**Calculated electron affinity, minimum direct gap, ionisation energy and surface energy of films with (11-20) faces**

Using VASP 6.6.1, I obtained the electron affinity, minimum direct gap, ionisation energy and surface energy of 12 films with (11-20) faces at the PBE level. These calculated values are listed in the table.

\begin{tabular}{lrrrrrr}
\hline
crystal & crystal structure & film & electron affinity (eV) & minimum direct gap (eV) & ionisation energy (eV) & surface energy (J/m²) \\
\hline
MgAl2N2(11-20) & R-3m & 7.6 Å & 3.4 & 0.800 & 3.95 & 1.798 \\
SrCaCu2Sb2(11-20) & P-3m1 & 6.8 Å & 3.6 & 0.321 & 3.96 & 0.811 \\
Al4BiSbAs2(11-20) & R3m & 10.7 Å & 4.3 & 0.734 & 4.69 & 0.470 \\
Sn5Se3S2(11-20) & R-3m & 4.2 Å & 3.5 & 1.310 & 4.85 & 0.108 \\
NaBiS2(11-20) & R-3m & 4.1 Å & 2.6 & 2.523 & 4.93 & 0.242 \\
Ga2InBiAs2(11-20) & P3m1 & 4.3 Å & 3.7 & 1.378 & 4.95 & 0.231 \\
In2BSb2P(11-20) & P3m1 & 4.2 Å & 3.9 & 1.270 & 5.01 & 0.252 \\
Ga4As3P(11-20) & R3m & 6.0 Å & 4.7 & 0.682 & 5.10 & 0.628 \\
BeTe(11-20) & wurtzite & 12.0 Å & 3.1 & 2.296 & 5.34 & 0.364 \\
Cd5Te4S(11-20) & R3m & 4.6 Å & 3.6 & 1.959 & 5.52 & 0.149 \\
MgZnO2(11-20) & P3m1 & 9.9 Å & 3.7 & 2.039 & 5.77 & 1.110 \\
RbLaCl4(11-20) & R-3m & 10.2 Å & 2.9 & 3.926 & 6.85 & 0.115 \\
\hline
\end{tabular}

At 3.926 eV, the minimum direct gap of RbLaCl4(11-20) is the largest in the table. The smallest minimum direct gap, 0.321 eV, belongs to SrCaCu2Sb2(11-20). Crystals with a larger electron affinity tend to have a smaller minimum direct gap, although the trend is not strict.

I find a departure from this tendency in MgZnO2(11-20) and MgAl2N2(11-20). The electron affinity is 3.7 eV for MgZnO2(11-20) and 3.4 eV for MgAl2N2(11-20), so it is larger for MgZnO2(11-20), yet the minimum direct gap of MgZnO2(11-20), 2.039 eV, is larger than the 0.800 eV of MgAl2N2(11-20). Of the crystals in the table, 3 contain antimony. Their minimum direct gap averages 0.775 eV, against 1.879 eV for all others.